We calculated the density and volume per atom of 13 crystals that contain aluminium with SevenNet-0, using SevenNet. The results are collected in the table. The mean atomic mass needed no calculation beyond the formula.

```
crystal,structure,density (g/cm³),mean atomic mass (u),volume per atom (Å³)
AlIn2Sb2As,P3m1,4.953,95.8,32.13
AlGa3Sb2P2,Pmm2,4.529,67.7,24.82
Al2CuAg,Cm,6.162,56.3,15.18
Al2GaInP4,R3m,3.400,45.3,22.12
ScAlAsP,Pmm2,2.984,44.5,24.74
Cr4AlCuS8,F-43m,3.728,39.6,17.66
Al2Co,CdI2 type,4.571,37.6,13.67
Ti3AlB,Pm-3m,3.945,36.3,15.27
ScZn4AlO7,P6_3/mmc,4.841,34.3,11.75
YAlO3,Imma,5.214,32.8,10.44
Al5GaP3N3,Cm,3.084,28.3,15.24
Al2GaBN4,P3m1,4.041,23.8,9.79
LiAlO2,P6_3/mmc,2.728,16.5,10.03
```

There was a general trend in the table for the volume per atom to be larger when the mean atomic mass was higher. The trend did not hold for Al2CuAg and Cr4AlCuS8: Al2CuAg had the higher mean atomic mass (56.3 u, against 39.6 u for Cr4AlCuS8), but its volume per atom, 15.18 Å³, was smaller than that of Cr4AlCuS8, 17.66 Å³. Another case that did not fit was Al2Co compared with Al5GaP3N3. With 37.6 u, Al2Co had the higher mean atomic mass of the two (Al5GaP3N3: 28.3 u). Its volume per atom, however, was smaller, with 13.67 Å³ for Al2Co and 15.24 Å³ for Al5GaP3N3. AlIn2Sb2As came out with the largest volume per atom, 32.13 Å³, while Al2GaBN4 had the smallest volume per atom, 9.79 Å³.